For 12 films with (11-20) faces, we collect here the minimum direct gap and mean nearest-neighbour distance as obtained from PBEsol calculations carried out in GPAW.

\begin{tabular}{lrrrr}
\hline
crystal & crystal structure & film & minimum direct gap (eV) & mean nearest-neighbour distance (Å) \\
\hline
ZnCdSeS(11-20) & P3m1 & 6.1 Å & 2.100 & 2.3556 \\
CdZnS2(11-20) & R3m & 7.9 Å & 1.980 & 2.3273 \\
TaAgO3(11-20) & R-3c & 11.0 Å & 1.931 & 1.9870 \\
Zn3TeSeS(11-20) & P3m1 & 8.1 Å & 1.865 & 2.3713 \\
AlInAsP(11-20) & R3m & 8.1 Å & 1.556 & 2.4301 \\
CdO(11-20) & wurtzite & 3.6 Å & 1.350 & 2.1963 \\
GaCuTeS(11-20) & R3m & 7.9 Å & 1.076 & 2.3253 \\
WO3(11-20) & P6/mmm & 12.3 Å & 1.046 & 1.8998 \\
Al3AsP2(11-20) & P3m1 & 9.8 Å & 0.983 & 2.3623 \\
B3BiSbAs(11-20) & P3m1 & 7.3 Å & 0.523 & 2.1453 \\
YAlN2(11-20) & R-3m & 4.8 Å & 0.432 & 2.0570 \\
Al3As2P(11-20) & P3m1 & 5.9 Å & 0.372 & 2.3970 \\
\hline
\end{tabular}

The minimum direct gap ranges from 0.372 eV for Al3As2P(11-20) to 2.100 eV for ZnCdSeS(11-20). The minimum direct gap does not follow the mean nearest-neighbour distance in any recognizable way across these crystals. Although the mean nearest-neighbour distance of CdZnS2(11-20) (2.3273 Å) is close to that of GaCuTeS(11-20) (2.3253 Å), the minimum direct gap is quite different: 1.980 eV for CdZnS2(11-20) against 1.076 eV for GaCuTeS(11-20).